The following table summarises calculated minimum direct gaps for 8 crystals that contain germanium, obtained with LDA in Elk. The crystal structures used here had been relaxed beforehand with PBEsol. The mean atomic mass listed in the table is obtained from the formula, not from the calculations.

| crystal | structure | minimum direct gap (eV) | mean atomic mass (u) |
|---|---|---|---|
| MgGeN2 | R-3m | 2.71 | 31.2 |
| HfGeSn2O8 | Pmmm | 1.15 | 51.4 |
| CaGaGeH | P3m1 | 0.69 | 45.9 |
| Ge2SnS3 | P3m1 | 0.21 | 60.0 |
| ZrGeO4 | Cmmm | 1.28 | 38.0 |
| GeSe | R3m | 0.28 | 75.8 |
| Ge3TeSeS | Cm | 0.36 | 76.1 |
| CsGeI3 | cubic perovskite | 0.36 | 117.2 |

Of the crystals listed, MgGeN2 has the largest minimum direct gap (2.71 eV), while the smallest minimum direct gap belongs to Ge2SnS3 (0.21 eV). In these crystals, a larger minimum direct gap generally goes along with a lower mean atomic mass. Comparing CsGeI3 with Ge2SnS3 shows a departure from the tendency: CsGeI3 has the larger minimum direct gap (0.36 eV versus 0.21 eV) but the higher mean atomic mass (117.2 u versus 60.0 u).